The gap between filled and empty levels and maximum atomic spin moment of point defects in crystals that contain sulfur

This table gives 9 point defects in crystals that contain sulfur and their gap between filled and empty levels and maximum atomic spin moment. All values come from PBE calculations run in VASP 6.6.1.

| crystal | crystal structure | defect | gap between filled and empty levels (eV) | max. spin moment of an atom (μB) |
|---|---|---|---|---|
| MoSeS | – | 8.33% P, sheet | 0.074 | 0.159 |
| GaS | – | 5.56% As, sheet | 0.166 | 0.203 |
| Ag3AsS3 | R3c | 25% Si | 0.245 | 0.215 |
| CuAgS | Pnma | 12.5% Mn | 0.160 | 3.653 |
| LiScS2 | P3m1 | As-doped, cell of 36 atoms | 0.522 | 0.294 |
| KCrP2S7 | C2 | S vacancy (site 4 of 4), cell of 32 atoms | 1.091 | 2.840 |
| HfTiS4 | Pc | S vacancy (site 4 of 4), cell of 23 atoms | 0.000 | 0.589 |
| Ni3SO6 | R3 | Ni vacancy (site 2 of 3), cell of 39 atoms | 0.153 | 1.444 |
| ZnCr2S4 | spinel | Sb-doped, cell of 28 atoms | 0.000 | 2.921 |

CuAgS with 12.5% Mn has the largest maximum atomic spin moment in the table (3.653 μB). The smallest belongs to MoSeS with 8.33% P (0.159 μB). The gap between filled and empty levels does not follow the maximum atomic spin moment in any clear way here.